Calculated minimum direct gaps for crystals that contain selenium

Below are calculated values of the minimum direct gaps for 9 crystals that contain selenium. The method throughout was LDA, run in FLEUR. The crystal structures had been relaxed beforehand with r2SCAN. Mean atomic masses are worked out from the formulae alone and are not part of the computed results.

| crystal | minimum direct gap (eV) | mean atomic mass (u) |
|---|---|---|
| BeSe (zinc blende) | 4.07 | 44 |
| BeSe (wurtzite) | 3.90 | 44 |
| MgSe (zinc blende) | 2.38 | 52 |
| K2SeBr6 (Fm-3m) | 1.84 | 71 |
| Al2Ag2SeS3 (C2) | 1.55 | 56 |
| GaCu2BSe4 (I-4) | 0.77 | 65 |
| Pb3TeSe2 (C2/c) | 0.41 | 151 |
| Ge4Te3Se (C2/m) | 0.40 | 94 |
| NbCu3Se4 (I-42m) | 0.34 | 75 |

For minimum direct gap, the extremes are BeSe (zinc blende) at 4.07 eV and NbCu3Se4 at 0.34 eV, the former being the largest and the latter the smallest in the set. Where the mean atomic mass is higher, the minimum direct gap is mostly smaller, though not in every case. Pb3TeSe2 goes against this: its mean atomic mass is higher than that of NbCu3Se4 (151 u against 75 u), yet its minimum direct gap is larger (0.41 eV against 0.34 eV).